## Outward shift of the neighbours and maximum shift of a host atom in point defects in crystals that contain cadmium

I ran PET-OMat-S calculations in UPET on 11 point defects in crystals that contain cadmium to get their outward shift of the neighbours and maximum shift of a host atom. The table gives the results.

| crystal | crystal structure | defect | mean outward shift of neighbours (Å) | max. shift of a host atom (Å) |
|---|---|---|---|---|
| CdHgSeS | R3m | S vacancy, −3% biaxial strain in the (0001) plane, cell of 27 atoms | -0.264 | 0.842 |
| MgCdTe2 | R3m | Te vacancy (next to 1 Cd and 3 Mg), cell of 27 atoms | -0.235 | 1.395 |
| Cd4Te2SeS | P3m1 | Te vacancy (site 1 of 2), cell of 31 atoms | -0.223 | 0.839 |
| Zn3Cd2SeS4 | R3m | Zn-on-Cd antisite (site 2 of 2), cell of 30 atoms | -0.159 | 0.206 |
| Zn5CdSeS5 | P3m1 | S vacancy (site 1 of 5), cell of 35 atoms | -0.065 | 0.718 |
| Zn3CdSe2S2 | P3m1 | Zn vacancy (site 1 of 3), cell of 31 atoms | -0.062 | 0.103 |
| Zn3Cd2Se2S3 | R3m | S vacancy (site 2 of 3), cell of 29 atoms | 0.027 | 0.783 |
| Na6CdCl8 | Fm-3m | Cd-on-Na antisite, cell of 30 atoms | 0.034 | 0.048 |
| Al8CdCu3 | Cmmm | Cd-on-Al antisite (next to 5 Al, 2 Cd and 2 Cu), cell of 24 atoms | 0.050 | 0.189 |
| MgZn2CdSe4 | P-42m | Cd-on-Zn antisite, cell of 32 atoms | 0.159 | 0.159 |
| ZnCd2S3 | Imm2 | Cd-on-Zn antisite, cell of 30 atoms | 0.165 | 0.177 |

There is a tendency for the maximum shift of a host atom to be smaller in crystals whose outward shift of the neighbours is larger, but it does not hold for every pair. An exception I find is the Cd-on-Al antisite in Al8CdCu3, whose outward shift of the neighbours (0.050 Å) is larger than that of the Zn vacancy in Zn3CdSe2S2 (-0.062 Å) while its maximum shift of a host atom (0.189 Å) is larger than that of the Zn vacancy in Zn3CdSe2S2 (0.103 Å). The Cd-on-Zn antisite in ZnCd2S3 and the Cd-on-Na antisite in Na6CdCl8 are another exception: the Cd-on-Zn antisite in ZnCd2S3 has the larger outward shift of the neighbours (0.165 Å against 0.034 Å), yet its maximum shift of a host atom is larger (0.177 Å against 0.048 Å). The maximum shift of a host atom ranges from 0.048 Å for the Cd-on-Na antisite in Na6CdCl8 to 1.395 Å for the Te vacancy in MgCdTe2.